Computed substitution energy and maximum gap near the Fermi level for aluminium-doped crystals that contain oxygen

Below are calculated substitution energy and maximum gap near the Fermi level for 14 aluminium-doped crystals that contain oxygen. The values come from PBEsol calculations run in SIESTA.

| crystal | crystal structure | defect | substitution energy (eV) | max. gap near the Fermi level (eV) |
|---|---|---|---|---|
| SiO2 | C2/c | Al-doped, cell of 24 atoms | 2.33 | 5.4 |
| MgZnO2 | P2 | Al-doped, cell of 32 atoms | -1.26 | 1.8 |
| WSnO5 | Pmc2_1 | Al-doped, cell of 28 atoms | -2.17 | 0.7 |
| Hf2GeO6 | C222 | Al-doped, cell of 36 atoms | -1.00 | 4.3 |
| HfSi2SnO8 | I-4m2 | Al-doped, cell of 36 atoms | 2.31 | 2.6 |
| MgZn3O4 | P3m1 | Al-doped, cell of 48 atoms | -2.33 | 0.9 |
| ZnO | zinc blende | Al-doped, cell of 32 atoms | -2.73 | 0.9 |
| Si3GeO8 | C2 | Al-doped, cell of 24 atoms | 2.50 | 4.3 |
| ScGa2InO6 | P-3m1 | Al-doped, cell of 30 atoms | -2.83 | 2.2 |
| Y2Si2O7 | P2_1/m | Al-doped, cell of 44 atoms | 2.79 | 5.2 |
| CdSnO3 | R32 | Al-doped, cell of 30 atoms | -3.29 | 0.3 |
| Cs2CdSe2O6 | R-3m | Al-doped, cell of 44 atoms | -1.70 | 3.3 |
| Mg3ZnO4 | Pm-3m | Al-doped, cell of 64 atoms | -1.48 | 2.2 |
| Zr2HfSiO8 | I-4 | Al-doped, cell of 48 atoms | 1.95 | 4.1 |

Of all entries, the maximum gap near the Fermi level is largest for Al-doped SiO2, at 5.4 eV, and smallest for Al-doped CdSnO3, at 0.3 eV. Crystals with a larger maximum gap near the Fermi level tend to have a higher substitution energy as well. Al-doped ScGa2InO6 and Al-doped WSnO5 do not follow this: Al-doped ScGa2InO6 has the larger maximum gap near the Fermi level (2.2 eV against 0.7 eV), but its substitution energy is lower (-2.83 eV against -2.17 eV). Splitting the table into the 5 crystals that contain silicon and the rest gives mean maximum gaps near the Fermi level of 4.3 eV and 1.8 eV. Charge state: neutral. Reservoir for exchanged atoms: the pure elements.